# Substitution energy and density of states near the Fermi level for point defects in crystals that contain cobalt

Here we look at 13 point defects in crystals that contain cobalt. For each one, the table gives the substitution energy and density of states near the Fermi level, calculated with r2SCAN using VASP.

```json
[
  {"crystal": "TiCo2", "crystal structure": "cubic Laves", "defect": "Ir-doped, cell of 24 atoms", "substitution energy (eV)": -0.79, "DOS within 0.4 eV of the Fermi level (states/eV per atom)": 1.3},
  {"crystal": "TaCo2", "crystal structure": "cubic Laves", "defect": "Ir-doped, cell of 24 atoms", "substitution energy (eV)": -0.71, "DOS within 0.4 eV of the Fermi level (states/eV per atom)": 1.0},
  {"crystal": "Co3W", "crystal structure": "P6_3/mmc", "defect": "Nb-doped, cell of 24 atoms", "substitution energy (eV)": -0.63, "DOS within 0.4 eV of the Fermi level (states/eV per atom)": 0.6},
  {"crystal": "MnCo2Ge", "crystal structure": "Heusler", "defect": "Al-doped, cell of 32 atoms", "substitution energy (eV)": -0.47, "DOS within 0.4 eV of the Fermi level (states/eV per atom)": 0.4},
  {"crystal": "BeCo", "crystal structure": "CsCl type", "defect": "Al-doped, cell of 32 atoms", "substitution energy (eV)": -0.47, "DOS within 0.4 eV of the Fermi level (states/eV per atom)": 0.7},
  {"crystal": "GaFeCo2", "crystal structure": "Heusler", "defect": "Ge-doped, cell of 32 atoms", "substitution energy (eV)": -0.03, "DOS within 0.4 eV of the Fermi level (states/eV per atom)": 0.4},
  {"crystal": "Al3CoNiRu", "crystal structure": "P3m1", "defect": "Si-doped, cell of 36 atoms", "substitution energy (eV)": 0.40, "DOS within 0.4 eV of the Fermi level (states/eV per atom)": 0.5},
  {"crystal": "V3Co", "crystal structure": "Pm-3n", "defect": "W-doped, cell of 32 atoms", "substitution energy (eV)": 0.50, "DOS within 0.4 eV of the Fermi level (states/eV per atom)": 1.0},
  {"crystal": "MnGaCo2", "crystal structure": "Heusler", "defect": "Cr-doped, cell of 32 atoms", "substitution energy (eV)": 0.69, "DOS within 0.4 eV of the Fermi level (states/eV per atom)": 0.8},
  {"crystal": "CoSi2", "crystal structure": "fluorite", "defect": "Fe-doped, cell of 48 atoms", "substitution energy (eV)": 1.09, "DOS within 0.4 eV of the Fermi level (states/eV per atom)": 0.4},
  {"crystal": "CoNiSi2", "crystal structure": "Pmc2_1", "defect": "Sn-doped, cell of 32 atoms", "substitution energy (eV)": 1.60, "DOS within 0.4 eV of the Fermi level (states/eV per atom)": 0.3},
  {"crystal": "CoIrSi4", "crystal structure": "P4/mmm", "defect": "Cu-doped, cell of 24 atoms", "substitution energy (eV)": 1.82, "DOS within 0.4 eV of the Fermi level (states/eV per atom)": 0.3},
  {"crystal": "CoPtO2", "crystal structure": "R-3m", "defect": "P-doped, cell of 28 atoms", "substitution energy (eV)": 3.68, "DOS within 0.4 eV of the Fermi level (states/eV per atom)": 0.3}
]
```

Crystals with a higher substitution energy mostly have a lower density of states near the Fermi level. Cr-doped MnGaCo2 and Al-doped MnCo2Ge go against this. With 0.69 eV, Cr-doped MnGaCo2 has the higher substitution energy (for Al-doped MnCo2Ge it is -0.47 eV), but the density of states near the Fermi level of Cr-doped MnGaCo2, 0.8 states/eV per atom, is higher than that of Al-doped MnCo2Ge, 0.4 states/eV per atom. A further exception shows up when we compare W-doped V3Co with Nb-doped Co3W. Even though W-doped V3Co has the higher substitution energy of the two (0.50 eV versus -0.63 eV), the density of states near the Fermi level of W-doped V3Co is higher, with 1.0 states/eV per atom while Nb-doped Co3W reaches 0.6 states/eV per atom. We can split the table into two groups: 3 crystals that contain silicon, with a mean density of states near the Fermi level of 0.3 states/eV per atom, and the rest, with a mean of 0.7 states/eV per atom.

We treat every defect as neutral, with energies given for atoms exchanged with the pure elements.